### Films with (100) faces that contain oxygen compared by ionisation energy, electron affinity and band gap

For this exercise we calculated the ionisation energy, electron affinity and band gap of 16 films with (100) faces that contain oxygen with r2SCAN, using VASP, and collected the results in the table. The structures used here were not relaxed with the same method: they had been relaxed with PBE beforehand.

| crystal | crystal structure | film | ionisation energy (eV) | electron affinity (eV) | band gap (eV) |
|---|---|---|---|---|---|
| VAlO4(100) | I-4m2 | 7.4 Å | 8.4 | 6.82 | 1.572 |
| TiO2(100) | – | 9 Å, O at the surface | 8.1 | 5.33 | 2.752 |
| NbVO5(100) | Pmn2_1 | 9.3 Å | 7.1 | 5.12 | 1.948 |
| CaMnO3(100) | Pnma | 5.4 Å | 5.8 | 4.55 | 1.234 |
| YNbO4(100) | P2_1 | 10.4 Å | 7.1 | 3.88 | 3.221 |
| LaVO4(100) | I4_1/amd | 7.5 Å | 7.3 | 3.83 | 3.484 |
| Ta2O5(100) | Pmmn | 9.7 Å | 6.4 | 3.74 | 2.695 |
| SiO2(100) | rutile | 14.8 Å | 9.0 | 3.67 | 5.344 |
| HfO2(100) | rutile | 12.1 Å | 8.1 | 3.57 | 4.481 |
| Sr2MgWO6(100) | I4/m | 8.4 Å | 5.5 | 3.39 | 2.123 |
| YCrO3(100) | Pnma | 5.6 Å | 4.6 | 3.28 | 1.331 |
| ScGaO3(100) | C2/m | 12.7 Å | 6.8 | 2.80 | 4.014 |
| Al2O3(100) | C2/m | 5.8 Å | 7.3 | 2.45 | 4.898 |
| La4Y2O9(100) | C2/m | 13.5 Å | 3.9 | 1.84 | 2.090 |
| CaHfTeO2(100) | I4mm | 7.6 Å | 3.1 | 1.73 | 1.379 |
| Sr2PdO3(100) | Immm | 3.6 Å | 1.7 | 0.91 | 0.756 |

The band gap ranges from 0.756 eV for Sr2PdO3(100) to 5.344 eV for SiO2(100). Compare the band gap with the ionisation energy: where one is larger, the other is usually higher too. The tendency does not hold for ScGaO3(100) and VAlO4(100). The band gap of ScGaO3(100) is larger, 4.014 eV against 1.572 eV, but its ionisation energy, 6.8 eV, is lower than that of VAlO4(100), 8.4 eV.